## Substitution energy and change in volume per atom in a set of cobalt-doped crystals

The table below lists the substitution energy and change in volume per atom of 19 cobalt-doped crystals, all of which were calculated with PBEsol in the unnamed plane-wave code.

| crystal | crystal structure | defect | substitution energy (eV) | change in volume (%) |
|---|---|---|---|---|
| NaLiCr2F8 | Immm | Co-doped, cell of 36 atoms | 3.180 | −0.13 |
| LaGa2PtIr | Cmme | Co-doped, cell of 30 atoms | 1.642 | −1.13 |
| Ge | P4_32_12 | Co-doped, cell of 48 atoms | 1.621 | −1.90 |
| Si3Ge | P-4m2 | Co-doped, cell of 32 atoms | 1.577 | −1.29 |
| Cu3Pt | Cu3Au type | Co-doped, cell of 32 atoms | 1.369 | −1.04 |
| BaFeO3 | P6_3/mmc | Co-doped, cell of 30 atoms | 1.213 | −0.16 |
| AlRh | CsCl type | Co-doped, cell of 32 atoms | 1.095 | −0.77 |
| HgTe | zinc blende | Co-doped, cell of 32 atoms | 1.059 | −2.41 |
| In3Ag | P6_3/mmc | Co-doped, cell of 24 atoms | 0.941 | −2.39 |
| CdGeP2 | I-42d | Co-doped, cell of 32 atoms | 0.922 | −1.80 |
| MnPd | CsCl type | Co-doped, cell of 32 atoms | 0.848 | −1.42 |
| NbAlRu2 | Heusler | Co-doped, cell of 32 atoms | 0.767 | −0.69 |
| Cr2CuS4 | spinel | Co-doped, cell of 28 atoms | 0.720 | −1.50 |
| Ti2AlPt2P | R3m | Co-doped, cell of 24 atoms | 0.569 | −2.23 |
| PdPtTe4 | P2/m | Co-doped, cell of 24 atoms | 0.478 | −1.34 |
| Al4NiRu3 | Im-3m | Co-doped, cell of 32 atoms | 0.443 | −0.12 |
| Ti | hcp | Co-doped, cell of 36 atoms | 0.313 | −1.43 |
| Ru | fcc | Co-doped, cell of 27 atoms | 0.266 | −0.82 |
| Fe3C | Pnma | Co-doped, cell of 32 atoms | 0.047 | 0.04 |

Of all the crystals in the table, Co-doped Fe3C has the largest change in volume per atom at 0.04 %, while Co-doped HgTe has the smallest change in volume per atom at −2.41 %. There is no clear link between the change in volume per atom and the substitution energy in the data collected here. Taking only the 3 crystals that contain ruthenium, the mean change in volume per atom is −0.54 %, while for the remaining crystals it is −1.31 %.